The table below lists the minimum direct gaps of 6 crystals of space group Pnma, calculated with HSE06 in VASP 6.6.1. The geometries were taken from an earlier relaxation carried out with r2SCAN+rVV10. Mean atomic masses are included for reference. They follow from the formula and are not outputs of the calculations.

\begin{tabular}{lrr}
\hline
crystal & minimum direct gap (eV) & mean atomic mass (u) \\
\hline
MoO3 & 4.17 & 35.99 \\
MoS3 & 1.91 & 48.03 \\
GeS & 1.77 & 52.34 \\
SnS & 1.51 & 75.38 \\
GeSe & 1.43 & 75.80 \\
GeTe & 0.67 & 100.11 \\
\hline
\end{tabular}

No crystal in the table exceeds the minimum direct gap of MoO3, which is 4.17 eV, and none falls below that of GeTe, which is 0.67 eV. For this set, the minimum direct gap and the mean atomic mass rank the crystals in exactly opposite order. Along the series GeS 1.77 eV, GeSe 1.43 eV, GeTe 0.67 eV, in which a single element is exchanged for the one below it in its group, the minimum direct gap becomes smaller at each step.